Calculated densities of states near the Fermi level of crystals that contain silicon

Listed here are 13 crystals that contain silicon together with their densities of states near the Fermi level, as calculated in CP2K 2026.2 at the optB88-vdW level. All structures used here had previously been relaxed with PBEsol. The mean atomic mass given for each crystal follows from its formula alone.

```
crystal	structure	DOS within 0.2 eV of the Fermi level (states/eV per atom)	mean atomic mass (u)
HfMoSiN	R3m	0.742	79
ReSi	P2_13	0.644	107
Ti3TaSi4	Pmmm	0.558	55
SrHfRu4Si4	C2/m	0.472	78
TiSi2	P6_222	0.426	35
TiPdSi2	Pmc2_1	0.410	53
ZrHf3Si2Ge2	Pmm2	0.388	104
Co3NiSi4	R3	0.387	43
Ta3Si2Ge4	C2	0.387	99
Pt2SiGe	Pmn2_1	0.235	123
Pt2SiGe	Pmma	0.164	123
Si4C	R3m	0.139	25
W2MoSi6	I4/mmm	0.086	70
```

Knowing the mean atomic mass of a crystal in this set gives little indication of its density of states near the Fermi level.